The values in the table were obtained from PBEsol calculations in VASP 6.6.1 and cover the formation energy, mean nearest-neighbour distance and density of 15 crystals that contain indium.

```
crystal,structure,formation energy (eV/atom),mean nearest-neighbour distance (Å),density (g/cm³)
AlInB4N6,Cm,-0.758,1.6360,4.709
Sr3NbInO7,I4mm,-2.676,2.1247,5.590
Sc3GaIn2N6,Pm,-0.970,2.2058,6.293
InCo3BiS2,R-3m,-0.346,2.3010,8.585
Al3Ga3InP7,Cm,-0.439,2.3692,3.521
Nb2InC,P6_3/mmc,-0.522,2.3828,8.390
In7As2P3N2,Cm,-0.053,2.3890,5.609
Al4In3As6N,R3m,-0.183,2.4163,4.676
AlIn4P5,Cm,-0.272,2.4722,4.383
AlIn3Sb2P2,Cm,-0.129,2.5551,4.966
Al6InSb5P2,R3m,-0.152,2.5592,4.114
In2CuAsTe2,I-4m2,-0.212,2.6001,5.910
Al3Ga2InSb6,Cm,-0.100,2.6657,4.931
GaInSb2,Cc,-0.065,2.6930,5.630
LaInRh2Sn,I4mm,-0.575,2.7494,8.882
```

The density did not follow the formation energy in any clear way across these crystals. Splitting the table gave a mean density of 4.471 g/cm³ for the 7 crystals that contain aluminium and of 6.861 g/cm³ for the rest.